Computed bulk modulus, Young's modulus, formation energy and effective electron mass of crystals of space group C2 that contain nitrogen

Listed here are 9 crystals of space group C2 that contain nitrogen, each with its bulk modulus, Young's modulus, formation energy and effective electron mass as calculated in the unnamed code at the PBEsol level.

| crystal | bulk modulus (GPa) | Young's modulus (GPa) | formation energy (eV/atom) | electron mass (mₑ) |
|---|---|---|---|---|
| Nb2Ag2N3F3 | 107.99 | 58 | -1.22 | 1.7 |
| CaMg5N4 | 105.92 | 159 | -0.77 | 0.2 |
| Al2Ga4PN5 | 162.70 | 227 | -0.64 | 0.2 |
| Si3Ge3N8 | 227.74 | 309 | -0.62 | 0.4 |
| Al2Ga4P5N | 96.10 | 139 | -0.46 | 0.2 |
| Ta2Zn3CdN6 | 113.58 | 105 | -0.40 | 0.5 |
| Si2Ge3SnN8 | 196.51 | 248 | -0.37 | 0.3 |
| SiGe3Sn2N8 | 157.61 | 195 | -0.15 | 0.2 |
| Ge3Sn3N8 | 111.80 | 148 | 0.09 | 0.1 |

Crystals with a higher Young's modulus mostly have a higher bulk modulus as well, although the trend is not strict. CaMg5N4 and Ta2Zn3CdN6 break the pattern: CaMg5N4 has the higher Young's modulus of the two (159 GPa versus 105 GPa), and still its bulk modulus (105.92 GPa) is lower than that of Ta2Zn3CdN6 (113.58 GPa).